## Calculated density, elastic constant C33 and elastic constant C13 for crystals that contain arsenic

Here are calculated values for 11 crystals that contain arsenic, covering density, elastic constant C33 and elastic constant C13, obtained with PET-MAD-S 1.6 using UPET 0.3.1. As with any calculation of this kind, it remains open whether all of these crystals can be made, and some of them exist only on paper.

| crystal | density (g/cm³) | C33 (GPa) | C13 (GPa) |
|---|---|---|---|
| HfTiAsC (P3m1) | 8.930 | 304.3 | 105.9 |
| CdPtAs2 (R3m) | 7.783 | 80.3 | 61.0 |
| ZnCdPb2As4 (I-4) | 6.562 | 73.1 | 42.8 |
| B4SbAs2P (R3m) | 5.034 | 330.0 | 40.1 |
| SiPbAs2 (I-42d) | 6.272 | 44.5 | 36.0 |
| AlGaInAs3 (I4mm) | 5.584 | 107.4 | 33.2 |
| Ga2InBi2As (I-4m2) | 6.719 | 64.5 | 32.7 |
| SiSnAs2 (I-42d) | 5.039 | 42.2 | 32.5 |
| Al3Sb2As (P3m1) | 4.051 | 113.8 | 28.8 |
| Al3GaIn4Sb4As4 (R3m) | 5.028 | 100.0 | 28.4 |
| Ga5InSb4As2 (P3m1) | 5.474 | 108.4 | 25.6 |

- There is a general tendency for the density to be higher where the elastic constant C13 is higher, with some exceptions.
- The trend breaks for B4SbAs2P relative to Ga2InBi2As, where a higher elastic constant C13 (40.1 GPa rather than 32.7 GPa) comes with a density that is lower, namely 5.034 g/cm³ rather than 6.719 g/cm³.
- Al3Sb2As versus Ga5InSb4As2 breaks the pattern too. Although Al3Sb2As is the one with the higher elastic constant C13 (28.8 GPa, where Ga5InSb4As2 has 25.6 GPa), its density is lower, with 4.051 g/cm³ for Al3Sb2As compared with 5.474 g/cm³ for Ga5InSb4As2.
- HfTiAsC has the highest density in the table at 8.930 g/cm³, while Al3Sb2As has the lowest at 4.051 g/cm³.
- Taking only the 4 crystals that contain antimony, the average density is 4.897 g/cm³, compared with 6.698 g/cm³ for those that do not.